Density of states near the Fermi level and maximum atomic spin moment, computed for crystals of three elements

Values of density of states near the Fermi level and maximum atomic spin moment for 13 crystals of three elements are given below. They were computed with Elk 10.4.9 using LDA. Structure relaxation was carried out with PBEsol prior to the calculations reported here. Mean atomic masses are obtained from the formulas and are independent of the calculations.

| crystal | structure | DOS within 0.2 eV of the Fermi level (states/eV per atom) | max. spin moment of an atom (μB) | mean atomic mass (u) |
|---|---|---|---|---|
| TiNbO4 | I-4m2 | 0.7 | 0.000 | 34 |
| NaVS2 | R-3m | 1.1 | 1.728 | 35 |
| VNiSi | half-Heusler | 1.4 | 0.616 | 46 |
| NaVSe2 | R-3m | 1.1 | 1.825 | 58 |
| InFe3C | Pm-3m | 1.5 | 0.000 | 59 |
| GaFeCo2 | Heusler | 0.4 | 2.680 | 61 |
| Pr2SO2 | P-3m1 | 3.8 | 1.911 | 69 |
| MnNiSb | half-Heusler | 0.3 | 3.530 | 78 |
| BaMn2As2 | I4/mmm | 0.4 | 2.982 | 79 |
| EuCd2P2 | P-3m1 | 0.2 | 6.701 | 88 |
| GaFe2Au | Heusler | 1.0 | 2.150 | 95 |
| LiGdAg2 | P4/mmm | 0.9 | 6.942 | 95 |
| AgPd2Ru | Heusler | 1.2 | 1.495 | 105 |

Crystals with a larger maximum atomic spin moment tend to have a lower density of states near the Fermi level. The tendency does not hold for Pr2SO2 compared with TiNbO4. Although Pr2SO2 has the larger maximum atomic spin moment (1.911 μB, against 0.000 μB for TiNbO4), its density of states near the Fermi level of 3.8 states/eV per atom is higher than the 0.7 states/eV per atom of TiNbO4.